Here are Young's modulus, elastic constant C33 and elastic constant C13 for 11 crystals that contain silicon. The calculations used PET-OMAD-S and were carried out in UPET.

| crystal | structure | Young's modulus (GPa) | C33 (GPa) | C13 (GPa) |
|---|---|---|---|---|
| BaAlSiH | P3m1 | 88.24 | 61 | 25.19 |
| Cd2SiSnP4 | I-4 | 84.70 | 97 | 57.29 |
| ZnSiSb2 | P3m1 | 51.81 | 101 | 26.63 |
| Si5Ge | I-4m2 | 122.51 | 131 | 60.63 |
| ZnSiP2 | I-42d | 132.47 | 135 | 66.42 |
| Si3Ge11 | R3m | 105.23 | 140 | 33.66 |
| Si7Sn | R3m | 101.45 | 152 | 43.98 |
| SrSi2 | I4_1/amd | 92.39 | 157 | 29.79 |
| BSi2As | I-42d | 180.40 | 175 | 71.24 |
| Hf2Si2PCl | P4mm | 202.38 | 214 | 78.12 |
| Ta3Si5C8 | P-4 | 220.54 | 289 | 153.91 |

The elastic constant C33 ranges from 61 GPa for BaAlSiH to 289 GPa for Ta3Si5C8. A higher elastic constant C33 tends to go with a higher Young's modulus. SrSi2 and Si5Ge are one exception to this. The elastic constant C33 of SrSi2 is higher (157 GPa against 131 GPa). Its Young's modulus is lower (92.39 GPa against 122.51 GPa).